Exciton binding energy and energy of the first bright exciton for a set of crystals of space group R-3

This table gives calculated values of exciton binding energy and energy of the first bright exciton for 15 crystals of space group R-3. The calculations were done with HSE06+BSE in VASP. A separate method, r2SCAN, was used to relax the crystal structures before these calculations were run. Bear in mind that the mean atomic mass needs no calculation of this kind, since it comes straight from the formula.

| crystal | binding energy of the lowest direct exciton (eV) | mean atomic mass (u) | first bright exciton (eV) |
|---|---|---|---|
| TiZnCl6 | 0.967 | 40.7 | 2.420 |
| HfZnF6 | 2.895 | 44.7 | 7.345 |
| KAlC2O6 | 3.193 | 18.6 | 5.964 |
| AgNbO3 | 0.618 | 49.8 | 3.305 |
| LiAlC2O6 | 2.911 | 15.4 | 5.639 |
| ZrZnF6 | 2.553 | 33.8 | 6.521 |
| RbAlC2O6 | 3.114 | 23.2 | 5.893 |
| CsAlC2O6 | 2.976 | 28.0 | 5.742 |
| KTaO3 | 1.663 | 53.6 | 4.701 |
| KNbO3 | 1.336 | 36.0 | 4.503 |
| NaNbO3 | 1.266 | 32.8 | 4.564 |
| SrTiO3 | 1.045 | 36.7 | 4.419 |
| CaTiO3 | 0.952 | 27.2 | 4.483 |
| TiZnF6 | 2.415 | 28.4 | 4.674 |
| TiZnO3 | 0.425 | 32.2 | 4.371 |

The exciton binding energy ranges from 0.425 eV for TiZnO3 up to 3.193 eV for KAlC2O6. The exciton binding energy and the energy of the first bright exciton tend to rise together in this table, although not without exception. Compare RbAlC2O6 with HfZnF6. Although RbAlC2O6 has the larger exciton binding energy of the two (3.114 eV and 2.895 eV), its energy of the first bright exciton of 5.893 eV is lower than the 7.345 eV of HfZnF6. We see this again for CsAlC2O6 and ZrZnF6. Here CsAlC2O6 has the larger exciton binding energy, 2.976 eV compared with 2.553 eV for ZrZnF6. Even so, its energy of the first bright exciton is lower, at 5.742 eV as opposed to 6.521 eV. Only one element differs along the series TiZnF6 2.415 eV, ZrZnF6 2.553 eV, HfZnF6 2.895 eV, each time taking the next element down the same group, and each step brings a rise in the exciton binding energy. Splitting the table in two is useful here: the 4 crystals that contain carbon average 3.048 eV in exciton binding energy, and the others average 1.467 eV. Although TiZnCl6 and CaTiO3 are almost level in exciton binding energy (0.967 eV against 0.952 eV), the energy of the first bright exciton of TiZnCl6 is 2.420 eV and that of CaTiO3 is 4.483 eV. Bear in mind that these calculations cannot show whether every one of these crystals can be made. Some of them exist only on paper.